Calculations with HSE06 in the unnamed code gave the change in volume per atom, maximum gap near the Fermi level and distance to the site's neighbours of 9 point defects in crystals that contain silicon, which are listed in the table.

| crystal | crystal structure | defect | change in volume (%) | max. gap near the Fermi level (eV) | mean distance to neighbours (Å) |
|---|---|---|---|---|---|
| ZnSiO3 | R-3 | 7.14% Sn | 2.2 | 5.6 | 2.01 |
| CdSiP2 | I-42d | 25% Zn | -2.5 | 2.0 | 2.44 |
| WSi2 | P6_222 | Sn-doped, cell of 27 atoms | 2.6 | 0.3 | 2.70 |
| Cu2HgSiTe4 | I-42m | Ge-doped, cell of 40 atoms | 0.5 | 0.8 | 2.62 |
| ZnSiN2 | Pna2_1 | Sn-doped, cell of 32 atoms | 3.5 | 4.3 | 2.01 |
| Ca3SiO | Imma | 8.33% S | 2.9 | 0.7 | 2.58 |
| BaSi2 | Pnma | 3.12% Cl | 0.2 | 0.7 | 3.14 |
| Si2N2O | Cmc2_1 | 25% Sb | 5.4 | 2.3 | 2.46 |
| TiFe4Si3 | P4/mmm | P-doped, cell of 32 atoms | -0.2 | 0.9 | 2.33 |

Where the maximum gap near the Fermi level was larger, the distance to the site's neighbours was usually smaller. Si2N2O with 25% Sb (maximum gap near the Fermi level 2.3 eV, distance to the site's neighbours 2.46 Å) and P-doped TiFe4Si3 (maximum gap near the Fermi level 0.9 eV, distance to the site's neighbours 2.33 Å) did not fit: the crystal with the larger maximum gap near the Fermi level had the larger distance to the site's neighbours.